Using Quantum ESPRESSO at the r2SCAN level, I obtained the density of states near the Fermi level and Fermi velocity of 7 crystals with the hcp structure, as listed below. All structures were first relaxed with PBE, and I used them as they were.

```
crystal  DOS within 0.2 eV of the Fermi level (states/eV per atom)  mean Fermi velocity (×10⁵ m/s)
Ag                                                            0.27                          14.432
Zr                                                            0.84                           3.792
Ni                                                            1.92                           2.132
Co                                                            0.78                           3.655
Ti                                                            0.88                           3.230
Ta                                                            1.29                           4.723
Cr                                                            1.33                           3.309
```

In most cases, the crystal with the higher density of states near the Fermi level has the lower Fermi velocity. One counterexample is Ta compared with Co. Its density of states near the Fermi level is higher (1.29 states/eV per atom versus 0.78 states/eV per atom), while its Fermi velocity is higher (4.723 ×10⁵ m/s versus 3.655 ×10⁵ m/s). The density of states near the Fermi level ranges from 0.27 states/eV per atom for Ag up to 1.92 states/eV per atom for Ni.